The table listed the heat capacity at 300 K and entropy at 298 K of 11 crystals of space group P4/mmm, calculated with PBEsol in VASP 6.6.1. The mean atomic mass came from the formula alone and needed no calculation.

| crystal | mean atomic mass (u) | isobaric heat capacity at 300 K (J/(K·mol of atoms)) | entropy at 298 K (J/(K·mol of atoms)) |
|---|---|---|---|
| AuPt | 196.03 | 25.6 | 43.71 |
| SrCaTe2 | 95.72 | 24.8 | 43.53 |
| Ba2SeS | 96.42 | 24.7 | 42.77 |
| ZnPt | 130.23 | 24.6 | 37.40 |
| Mg4GePb | 62.84 | 24.0 | 34.19 |
| La2PS | 85.21 | 23.9 | 32.84 |
| Ca2SeS | 47.80 | 23.9 | 31.58 |
| Ti2AlRu | 55.95 | 23.7 | 28.17 |
| ZnAlRh2 | 74.55 | 23.4 | 27.99 |
| TiTa3C4 | 79.85 | 18.4 | 18.51 |
| ScAlN2 | 24.99 | 19.0 | 15.56 |

AuPt showed the highest entropy at 298 K in the table (43.71 J/(K·mol of atoms)), while the lowest entropy at 298 K, 15.56 J/(K·mol of atoms), was found for ScAlN2. A higher entropy at 298 K mostly went together with a higher heat capacity at 300 K. The tendency did not hold for TiTa3C4 and ScAlN2. With a higher entropy at 298 K (18.51 J/(K·mol of atoms) against 15.56 J/(K·mol of atoms)), TiTa3C4 nevertheless had the lower heat capacity at 300 K of the two (18.4 J/(K·mol of atoms) against 19.0 J/(K·mol of atoms)). For the 3 crystals that contain aluminium, the mean entropy at 298 K came to 23.91 J/(K·mol of atoms). The remaining crystals averaged 35.57 J/(K·mol of atoms).